### Tabulated minimum direct gap and effective electron mass of crystals that contain fluorine

For 7 crystals that contain fluorine, the minimum direct gap and effective electron mass were calculated with AM05 in Quantum ESPRESSO 7.5. The results are given in the following table. The crystal structures used here had previously been relaxed with r2SCAN.

| crystal | structure | minimum direct gap (eV) | electron mass (mₑ) |
|---|---|---|---|
| InF3 | R-3c | 4.2 | 0.494 |
| GaF3 | R-3c | 5.1 | 0.501 |
| Na3GaF6 | Fm-3m | 5.7 | 0.554 |
| Na3InF6 | Fm-3m | 5.0 | 0.572 |
| Na3ScF6 | Fm-3m | 5.9 | 0.601 |
| Na3YF6 | Fm-3m | 5.4 | 0.604 |
| Na3TlF6 | Fm-3m | 3.5 | 0.635 |

No clear relation between effective electron mass and minimum direct gap is apparent in this table. A monotonic decrease in minimum direct gap is seen down the group in the series Na3GaF6 5.7 eV, Na3InF6 5.0 eV, Na3TlF6 3.5 eV.